**Calculated estimated Vickers hardness, density and Debye temperature of crystals of three elements**

Calculations with UPET 0.3.1 at the PET-MAD-S 1.6 level furnish the estimated Vickers hardness, density and Debye temperature of the 7 crystals of three elements collected in the following table.

```json
[
  {"crystal": "Al2PN (Pmc2_1)", "estimated Vickers hardness (GPa)": 11.1, "density (g/cm³)": 2.775, "elastic Debye temperature (K)": 694},
  {"crystal": "Al3AsP2 (C222_1)", "estimated Vickers hardness (GPa)": 6.8, "density (g/cm³)": 2.832, "elastic Debye temperature (K)": 475},
  {"crystal": "In4AsP3 (P-43m)", "estimated Vickers hardness (GPa)": 4.3, "density (g/cm³)": 4.934, "elastic Debye temperature (K)": 267},
  {"crystal": "Ga5InSb6 (P3m1)", "estimated Vickers hardness (GPa)": 4.0, "density (g/cm³)": 5.524, "elastic Debye temperature (K)": 234},
  {"crystal": "InAlSb2 (P-4m2)", "estimated Vickers hardness (GPa)": 3.4, "density (g/cm³)": 4.979, "elastic Debye temperature (K)": 222},
  {"crystal": "In4Sb3As (P-4m2)", "estimated Vickers hardness (GPa)": 3.4, "density (g/cm³)": 5.620, "elastic Debye temperature (K)": 206},
  {"crystal": "In7Sb6As (R3m)", "estimated Vickers hardness (GPa)": 3.2, "density (g/cm³)": 5.617, "elastic Debye temperature (K)": 201}
]
```

The density is highest for In4Sb3As, with 5.620 g/cm³, and lowest for Al2PN, with 2.775 g/cm³. There is a general tendency for the density to be lower in those crystals whose Debye temperature is higher. Compare Ga5InSb6 with InAlSb2. With 234 K against 222 K, Ga5InSb6 has a higher Debye temperature, yet its density of 5.524 g/cm³ is higher than the 4.979 g/cm³ of InAlSb2. If one separates the 3 crystals that contain phosphorus from the others, the mean density is 3.514 g/cm³ in the first group and 5.435 g/cm³ in the second.